The table lists the maximum atomic spin moments of 8 crystals of three elements. The values were calculated with LDA in GPAW 26.7.0. The geometries come from an earlier relaxation with PBEsol. Unlike the other values, the mean atomic mass follows directly from the formula.

| crystal | structure | mean atomic mass (u) | max. spin moment of an atom (μB) |
|---|---|---|---|
| Co3Pt4Sn4 | P3m1 | 130 | 0.282 |
| MnHgS2 | P3m1 | 80 | 4.136 |
| MnCoSb | half-Heusler | 79 | 2.797 |
| CeCoSi | P4/nmm | 76 | 0.478 |
| YVAs2 | P4/mmm | 72 | 1.733 |
| Co2NiCu | P2/m | 60 | 1.568 |
| CsVCl3 | P6_3/mmc | 58 | 1.967 |
| MnFeNi6 | P4/mmm | 58 | 2.988 |

No clear link between the mean atomic mass and the maximum atomic spin moment appears in these data. The mean maximum atomic spin moment is 3.307 μB for the 3 crystals that contain manganese. It is 1.206 μB for the rest. MnHgS2 has the largest maximum atomic spin moment in the table (4.136 μB). The smallest belongs to Co3Pt4Sn4 (0.282 μB).